The table lists 11 crystals of space group Fm-3m. For each, it gives the shortest interatomic distance and volume per atom. All values were calculated with r2SCAN in the unnamed code.

| crystal | shortest distance (Å) | volume per atom (Å³) |
|---|---|---|
| Mg2FeH6 | 1.54 | 7.14 |
| Cs2PtH6 | 1.64 | 20.10 |
| Mg2OsH6 | 1.68 | 8.15 |
| Ba2CaTeO6 | 1.93 | 14.87 |
| Rb2TlRhF6 | 1.99 | 18.82 |
| NaScTl2F6 | 2.02 | 15.76 |
| Al2Cu | 2.48 | 15.72 |
| WSe2 | 2.71 | 20.46 |
| Mg2Si | 2.74 | 21.23 |
| MoTe2 | 2.88 | 24.39 |
| Mg2Sn | 2.93 | 25.76 |

A larger shortest interatomic distance mostly goes with a larger volume per atom. The link is not strict. Not every pair fits. Al2Cu has the larger shortest interatomic distance, 2.48 Å compared with 1.64 Å for Cs2PtH6. Its volume per atom, 15.72 Å³, is smaller than the 20.10 Å³ of Cs2PtH6. Consider the crystals that contain hydrogen. There are 3 of them. On average their shortest interatomic distance is 1.62 Å, against 2.46 Å for the others.

Keep one limit in mind. The calculations do not show which crystals can be made. Some exist only in theory.